I run PBE calculations in VASP for 9 crystals of space group P-3m1, and the table shows the resulting volume per atom and density. The mean atomic mass is not a calculated result. It follows from the formula alone.

```
crystal,mean atomic mass (u),volume per atom (Å³),density (g/cm³)
MgSc2C2,28,13.5,3.39
ZrOF2,36,12.7,4.75
TaBe2P3,49,13.9,5.82
Ge2BiP3,75,19.6,6.32
ScTaN,80,14.2,9.35
HfBBr2,87,23.4,6.18
MgTl2O2,93,19.0,8.12
BeTe5,108,40.0,4.48
Bi3Sb2,174,34.5,8.38
```

ZrOF2 has the smallest volume per atom, 12.7 Å³, and BeTe5 the largest, 40.0 Å³. As a rule, though not a strict one, a crystal with a larger volume per atom also has a higher mean atomic mass. Against this tendency, MgSc2C2 has a larger volume per atom than ZrOF2 (13.5 Å³ against 12.7 Å³) and yet a lower mean atomic mass (28 u against 36 u).